The table lists volume per atom and density for 8 crystals of two elements, calculated with EAM in LAMMPS. The mean atomic mass is derived from the formula alone.

```
crystal	volume per atom (Å³)	mean atomic mass (u)	density (g/cm³)
FeNi3 (P2/m)	10.5	58.0	9.128
Ni2Cu (P-3m1)	11.3	60.3	8.836
Cu3Pb (R-3m)	15.2	99.5	10.900
TiMo3 (Immm)	16.0	83.9	8.708
TaW7 (C2/m)	16.1	183.5	18.964
ZrPd (CsCl type)	19.6	98.8	8.376
Zr2Ti3 (Cm)	19.8	65.2	5.478
ZrTi (C2/m)	20.2	69.5	5.703
```

The largest volume per atom belongs to ZrTi (20.2 Å³), the smallest to FeNi3 (10.5 Å³). A larger volume per atom tends to go with a lower density. Against this tendency, the volume per atom of TaW7 exceeds that of Ni2Cu (16.1 Å³ against 11.3 Å³), while its density is higher: 18.964 g/cm³ against 8.836 g/cm³. The mean atomic mass explains it. TaW7 averages 183.5 u per atom against 60.3 u for Ni2Cu, enough to make it the denser of the two although its volume per atom is larger. With almost equal volumes per atom, 16.0 Å³ and 16.1 Å³, TiMo3 and TaW7 still differ clearly in density: 8.708 g/cm³ against 18.964 g/cm³. The 3 crystals that contain zirconium have a mean volume per atom of 19.9 Å³. The others average 13.8 Å³.